The following 9 crystals of space group I4/m that contain oxygen were calculated with HSE06 in the unnamed plane-wave code. The table gives their density and minimum direct gap.

```
crystal    density (g/cm³)  minimum direct gap (eV)
Ca2ZnWO6             6.008                     4.72
Ba4MgO5              5.799                     3.67
Ba4CdO5              6.347                     3.48
Ba4CaO5              5.651                     3.52
Sr2ZnWO6             6.918                     4.81
Ba2AgSbO6            6.870                     2.24
Ba4PbO5              6.809                     3.47
ScTaPb2O6            9.190                     3.48
Ba4SrO5              5.852                     3.47
```

The data give no clear connection between minimum direct gap and density. Ba4CaO5 and ScTaPb2O6 have nearly the same minimum direct gap (3.52 eV and 3.48 eV) but clearly different density (5.651 g/cm³ and 9.190 g/cm³). Of the crystals listed, 6 contain barium. Their mean density is 6.221 g/cm³, while the others average 7.372 g/cm³.